The table lists elastic constant C33 and formation energy for 8 crystals that contain titanium, all calculated with PET-MAD-S 1.6 in UPET.

| crystal | C33 (GPa) | formation energy (eV/atom) |
|---|---|---|
| Ti3CN2 (P-3m1) | 432.5 | -1.71 |
| HfTiNbN3 (P3m1) | 366.7 | -1.69 |
| ZrTi2MoN4 (R3m) | 361.2 | -1.51 |
| Ti2W3CN4 (P3m1) | 652.3 | -0.92 |
| TiAl2Rh (P3m1) | 277.1 | -0.42 |
| TiVSi2 (R-3m) | 175.4 | -0.26 |
| TiSiC2 (P-4m2) | 276.3 | -0.21 |
| Ti2GeSnC2 (P3m1) | 212.0 | 0.12 |

The formation energy is highest for Ti2GeSnC2 (0.12 eV/atom) and lowest for Ti3CN2 (-1.71 eV/atom). As a rule, a higher formation energy goes with a lower elastic constant C33 in this table. Compare Ti2W3CN4 with HfTiNbN3: Ti2W3CN4 has the higher formation energy, -0.92 eV/atom against -1.69 eV/atom, and still its elastic constant C33 (652.3 GPa) is higher than that of HfTiNbN3 (366.7 GPa). The 4 crystals that contain nitrogen have a mean formation energy of -1.46 eV/atom, the others one of -0.19 eV/atom.